The following values of mean nearest-neighbour distance, density and formation energy were calculated for 9 crystals that contain oxygen with MACE-MPA-0+D3(BJ), using MACE.

| crystal | structure | mean nearest-neighbour distance (Å) | density (g/cm³) | formation energy (eV/atom) |
|---|---|---|---|---|
| KNaNbBiO6 | F-43m | 2.1898 | 5.5 | -1.949 |
| AlGaO3 | R32 | 1.8895 | 5.2 | -2.660 |
| Li2TaNbO6 | C2/m | 1.9985 | 5.3 | -2.721 |
| ScGaO3 | R32 | 1.9984 | 5.0 | -2.880 |
| LaNb2AlO8 | C2 | 1.9293 | 5.0 | -2.969 |
| La2ZrZnO6 | Fm-3m | 2.1833 | 6.6 | -3.015 |
| YNbO4 | C2/c | 1.9761 | 5.4 | -3.315 |
| Sr2ZrHfO6 | C2/m | 2.1700 | 6.4 | -3.568 |
| La5LuO9 | P3m1 | 2.3693 | 7.2 | -3.681 |

The mean nearest-neighbour distance ranges from 1.8895 Å for AlGaO3 to 2.3693 Å for La5LuO9. In most cases, a larger mean nearest-neighbour distance goes with a higher density. The tendency does not hold for ScGaO3 and AlGaO3. The mean nearest-neighbour distance of ScGaO3 is larger, 1.9984 Å against 1.8895 Å, but its density, 5.0 g/cm³, is lower than that of AlGaO3, 5.2 g/cm³.